I calculated the net spin moments per atom for 8 crystals of four elements with optB86b-vdW+U, using VASP 6.6.1, and list the results below. I took the structures from an earlier relaxation at the PBE level. Note on the table: the mean atomic mass is taken from the formula and is not a calculated quantity.

| crystal | structure | mean atomic mass (u) | net moment per atom (μB) |
|---|---|---|---|
| GdTlTeSe | R3m | 142.1 | 1.750 |
| DyTlTeSe | R3m | 143.4 | 1.173 |
| Sr2ZrMnO6 | P4/mmm | 41.7 | 0.308 |
| CsNiP3O9 | R3 | 30.6 | 0.143 |
| KNiP3O9 | R3 | 23.9 | 0.143 |
| LiNiP3O9 | R3 | 21.6 | 0.143 |
| RbNiP3O9 | R3 | 27.2 | 0.143 |
| Sr2ZrVO6 | P4/mmm | 41.3 | 0.100 |

Of all entries, GdTlTeSe shows the largest net spin moment per atom (1.750 μB) and Sr2ZrVO6 the smallest (0.100 μB). Where the mean atomic mass is higher, the net spin moment per atom tends to be larger too. Sr2ZrVO6 goes against this. Its mean atomic mass is higher than that of KNiP3O9 (41.3 u against 23.9 u), yet its net spin moment per atom is smaller (0.100 μB against 0.143 μB). The 4 crystals that contain nickel have a mean net spin moment per atom of 0.143 μB, against 0.833 μB for the others.